**Germanium-doped crystals: gap between filled and empty levels and maximum atomic spin moment**

This memo reports gap between filled and empty levels and maximum atomic spin moment for 12 germanium-doped crystals. All values come from PBEsol calculations in Quantum ESPRESSO.

```
crystal	crystal structure	defect	gap between filled and empty levels (eV)	max. spin moment of an atom (μB)
AlInB4N6	Cm	Ge-doped, cell of 36 atoms	0.0	0.05
Y2C3N6	C2/m	Ge-doped, cell of 33 atoms	0.5	0.07
AlBN2	Pmc2_1	Ge-doped, cell of 32 atoms	0.2	0.13
LiCoO2	R-3m	Ge-doped, cell of 28 atoms	0.0	0.14
Al5BN6	R3	Ge-doped, cell of 48 atoms	0.1	0.15
BPS4	I-4	Ge-doped, cell of 30 atoms	0.1	0.16
LiNbO3	R-3	Ge-doped, cell of 40 atoms	0.0	0.19
InCuF4	C2/m	Ge-doped, cell of 30 atoms	0.0	0.20
Al2O3	R-3c	Ge-doped, cell of 40 atoms	0.2	0.21
LiAlO2	R-3m	Ge-doped, +1% biaxial strain in the (0001) plane, cell of 52 atoms	0.3	0.23
Y2O3	C2/m	Ge-doped, cell of 45 atoms	0.3	0.54
NiSb2O4	P4_2/mbc	Ge-doped, cell of 28 atoms	0.0	1.36
```

The table shows no clear relation between the gap between filled and empty levels and the maximum atomic spin moment. At 1.36 μB, the maximum atomic spin moment of Ge-doped NiSb2O4 is the largest in the set. Ge-doped AlInB4N6 has the smallest, 0.05 μB.